Results for crystals of four elements: densities of states near the Fermi level

This entry records the densities of states near the Fermi level of 15 crystals of four elements. The values came from PBE+D3(BJ) calculations run in VASP. Before these runs, the structures had been relaxed using PBEsol. Mean atomic masses were taken from the formulas, not from the calculations.

```
crystal,structure,DOS within 0.2 eV of the Fermi level (states/eV per atom),mean atomic mass (u)
K2GaAgH6,Fm-3m,0.101,26.2
Li2AlGa2As,P3m1,0.203,42.5
In2CuSnO6,P-6m2,0.202,50.8
ZnCd2CuO4,P3m1,0.467,52.2
SnGeSiC,P3m1,0.062,57.9
ZnCd2SnO4,P3m1,0.130,59.1
GaIn3SbN3,Pmm2,0.135,72.2
Ga2BSb2As,Imm2,0.078,78.1
RbCeSeO,Pmm2,1.224,80.1
AgAsPI,Pmm2,0.370,85.2
InSbAsP,Pmm2,0.290,85.6
GaIn2SbAs4,I-4,0.260,90.1
NaAuB2Te4,I422,0.238,94.0
Cs2LiAsI6,P4/mmm,0.349,110.9
HgPbTeS,P3m1,0.050,141.9
```

The density of states near the Fermi level ranged from 0.050 states/eV per atom for HgPbTeS up to 1.224 states/eV per atom for RbCeSeO. Comparing the density of states near the Fermi level with the mean atomic mass gave no clear pattern for this set. Averaged over the 4 crystals that contain oxygen, the density of states near the Fermi level was 0.506 states/eV per atom, against 0.194 states/eV per atom for the rest.

Calculations like these do not tell whether a crystal can be made. Some of the crystals listed exist only on paper.